The following table gives calculated values of distance to the site's neighbours, maximum atomic spin moment and change in volume per atom for 8 point defects in crystals that contain tungsten. All calculations used r2SCAN+D3(BJ) and were run in VASP 6.6.1.

<table>
<tr><th>crystal</th><th>crystal structure</th><th>defect</th><th>mean distance to neighbours (Å)</th><th>max. spin moment of an atom (μB)</th><th>change in volume (%)</th></tr>
<tr><td>WSeS</td><td>P-6m2</td><td>Fe-doped, cell of 24 atoms</td><td>2.38</td><td>2.57</td><td>−0.2</td></tr>
<tr><td>W3MoS8</td><td>Pmm2</td><td>Fe-doped, cell of 24 atoms</td><td>2.36</td><td>2.44</td><td>−0.4</td></tr>
<tr><td>WMo3S8</td><td>Imm2</td><td>Fe-doped, cell of 24 atoms</td><td>2.34</td><td>2.29</td><td>−0.4</td></tr>
<tr><td>WS2</td><td>P6_3/mmc</td><td>Co-doped, cell of 24 atoms</td><td>2.37</td><td>1.97</td><td>−0.1</td></tr>
<tr><td>WMoSe2S2</td><td>P-6m2</td><td>11.1% Fe</td><td>2.32</td><td>1.86</td><td>−0.2</td></tr>
<tr><td>W5Te4Se2S4</td><td>Cm</td><td>10% Sb</td><td>2.72</td><td>0.36</td><td>3.5</td></tr>
<tr><td>W4Se3S5</td><td>Cm</td><td>12.5% Sb</td><td>2.61</td><td>0.25</td><td>3.9</td></tr>
<tr><td>W2Se3S</td><td>P3m1</td><td>Bi-doped, cell of 24 atoms</td><td>2.69</td><td>0.22</td><td>5.5</td></tr>
</table>

The maximum atomic spin moment and the change in volume per atom tend to run in opposite directions: where the maximum atomic spin moment is larger, the change in volume per atom is usually smaller. An exception: Fe-doped WSeS has a larger maximum atomic spin moment than Fe-doped WMo3S8 (2.57 μB and 2.29 μB), but the change in volume per atom of Fe-doped WSeS, −0.2 %, is larger than that of Fe-doped WMo3S8, −0.4 %.